**Computed effective electron mass and minimum direct gap for crystals of space group F-43m**

Listed below are the effective electron mass and minimum direct gap of 10 crystals of space group F-43m. All values are calculated, with r2SCAN as the method and the unnamed code as the program.

| crystal | electron mass (mₑ) | minimum direct gap (eV) |
|---|---|---|
| MgIn4HgS8 | 0.12 | 1.540 |
| SiSn6O8 | 0.47 | 2.070 |
| HfMnIrGe | 0.38 | 0.487 |
| SiPb6O8 | 0.46 | 2.811 |
| Zn4SiSnO8 | 0.27 | 2.097 |
| HgSO4 | 0.48 | 2.490 |
| BaNaTiBiO6 | 0.35 | 1.255 |
| ZnSO4 | 0.52 | 5.271 |
| SiGe6O8 | 0.57 | 2.974 |
| BaCaHfTiO6 | 0.68 | 2.976 |

Crystals with a larger effective electron mass tend to have a larger minimum direct gap as well, although the relation is not strict. This does not hold for HfMnIrGe and MgIn4HgS8. The effective electron mass is 0.38 mₑ for HfMnIrGe and 0.12 mₑ for MgIn4HgS8, while the minimum direct gap is 0.487 eV and 1.540 eV, so the minimum direct gap of HfMnIrGe is smaller.

The series SiGe6O8 0.57 mₑ, SiSn6O8 0.47 mₑ, SiPb6O8 0.46 mₑ differs only in one element, taken from successive rows of the same group. Its effective electron mass falls throughout. Of the crystals in the table, BaCaHfTiO6 has the largest effective electron mass, at 0.68 mₑ, and MgIn4HgS8 the smallest, at 0.12 mₑ.